**Volume per atom and density of crystals of space group Cm**

We calculated the volume per atom and density of 8 crystals of space group Cm. The method was r2SCAN. The program was VASP 6.6.1. The results are collected in the table below. The mean atomic mass is not a calculated result. It follows directly from the chemical formula. Calculations like these cannot tell us whether every one of these crystals can be made. Some of them exist only on paper.

```json
[
  {"crystal": "Pt3IrSi4", "mean atomic mass (u)": 111.22, "volume per atom (Å³)": 14.83, "density (g/cm³)": 12.456},
  {"crystal": "W3Si5Ge", "mean atomic mass (u)": 84.95, "volume per atom (Å³)": 13.70, "density (g/cm³)": 10.298},
  {"crystal": "Cd2Hg3Te4Se", "mean atomic mass (u)": 141.60, "volume per atom (Å³)": 34.13, "density (g/cm³)": 6.888},
  {"crystal": "Zn3CdHg2S6", "mean atomic mass (u)": 75.17, "volume per atom (Å³)": 22.56, "density (g/cm³)": 5.534},
  {"crystal": "BaAg2GeSeS3", "mean atomic mass (u)": 75.11, "volume per atom (Å³)": 24.46, "density (g/cm³)": 5.098},
  {"crystal": "Y2Sc2ZrHfO10", "mean atomic mass (u)": 43.59, "volume per atom (Å³)": 14.51, "density (g/cm³)": 4.987},
  {"crystal": "MgZnSe2", "mean atomic mass (u)": 61.91, "volume per atom (Å³)": 24.49, "density (g/cm³)": 4.198},
  {"crystal": "Al2GaInP4", "mean atomic mass (u)": 45.30, "volume per atom (Å³)": 21.62, "density (g/cm³)": 3.479}
]
```

A pattern appears when we sort by density. As the density becomes higher, the mean atomic mass mostly becomes higher. Some crystals may break the pattern. Here is one exception. The density of Pt3IrSi4 is 12.456 g/cm³, and that of Cd2Hg3Te4Se is 6.888 g/cm³. So Pt3IrSi4 has the higher density. But the mean atomic mass of Pt3IrSi4 is lower: 111.22 u, compared with 141.60 u for Cd2Hg3Te4Se. Why is Cd2Hg3Te4Se less dense than Pt3IrSi4? Its atoms are heavier, so that is not the answer. The answer is space. Each atom of Cd2Hg3Te4Se has 34.13 Å³, while each atom of Pt3IrSi4 has 14.83 Å³. Density is mean atomic mass over volume per atom, and here the volume wins. Which crystal has the highest density? The answer is Pt3IrSi4, with 12.456 g/cm³. The lowest density is found for Al2GaInP4, with 3.479 g/cm³.